### Calculated formation energy, lattice parameter a and density for crystals with the zinc-blende structure

In this experiment 16 crystals with the zinc-blende structure were calculated with PET-OMat-S in UPET 0.3.1, and their formation energy, lattice parameter a and density are set out below.

| crystal | formation energy (eV/atom) | a (Å) | density (g/cm³) |
|---|---|---|---|
| WN | 0.094 | 4.66 | 13.00 |
| TaC | −0.114 | 4.84 | 11.34 |
| MoN | −0.158 | 4.64 | 7.29 |
| MoC | 0.397 | 4.68 | 6.99 |
| RuGe | 0.548 | 5.50 | 6.95 |
| SnC | 0.745 | 5.08 | 6.61 |
| PdGe | −0.021 | 5.65 | 6.60 |
| TlSe | −0.188 | 6.74 | 6.15 |
| MoP | 0.216 | 5.42 | 5.30 |
| FeGe | 0.758 | 5.44 | 5.29 |
| SiSn | 0.151 | 6.07 | 4.36 |
| ZrS | −0.968 | 5.75 | 4.30 |
| FeSi | 0.710 | 5.16 | 4.06 |
| TiGe | 0.418 | 5.85 | 4.00 |
| TiS | −0.974 | 5.45 | 3.28 |
| MgSe | −1.251 | 6.00 | 3.18 |

The lattice parameter a ranges from 4.64 Å for MoN to 6.74 Å for TlSe. On the whole, the lattice parameter a is smaller where the density is higher. An exception is TlSe: its density is higher than that of TiS (6.15 g/cm³ against 3.28 g/cm³), yet its lattice parameter a is larger (6.74 Å against 5.45 Å). The 3 crystals that contain carbon have a mean lattice parameter a of 4.87 Å, the remainder one of 5.56 Å.